Minimum direct gap, mean nearest-neighbour distance and surface energy of films with (100) faces that contain selenium

In the table, 7 films with (100) faces that contain selenium are given with their minimum direct gap, mean nearest-neighbour distance and surface energy, which were obtained from LDA calculations in GPAW 26.7.0.

| crystal | crystal structure | film | minimum direct gap (eV) | mean nearest-neighbour distance (Å) | surface energy (J/m²) |
|---|---|---|---|---|---|
| GaCu2BSe4(100) | I-4 | 10.7 Å | 0.411 | 2.146 | 1.06 |
| CuBiSeO(100) | P4/nmm | 3.9 Å | 0.526 | 2.196 | 0.58 |
| Li2Bi2Se3S(100) | Imm2 | 11.2 Å | 0.694 | 2.630 | 0.31 |
| GaTlSe2(100) | I4/mcm | 3.9 Å | 0.904 | 2.608 | 0.33 |
| Sc2GeTe2Se2(100) | Imm2 | 5.6 Å | 1.057 | 2.585 | 0.30 |
| Bi2Se3(100) | Pnma | 5.8 Å | 1.113 | 2.726 | 0.23 |
| Zn3SeS2(100) | Imm2 | 7.6 Å | 2.259 | 2.261 | 0.60 |

Mean nearest-neighbour distance and surface energy tend to run in opposite directions: where the mean nearest-neighbour distance is larger, the surface energy is mostly lower. An exception is found for Li2Bi2Se3S(100) and Sc2GeTe2Se2(100): the mean nearest-neighbour distance of Li2Bi2Se3S(100) is larger (2.630 Å against 2.585 Å), yet its surface energy is higher (0.31 J/m² against 0.30 J/m²). Among the listed crystals, the mean nearest-neighbour distance is largest for Bi2Se3(100), at 2.726 Å, and smallest for GaCu2BSe4(100), at 2.146 Å.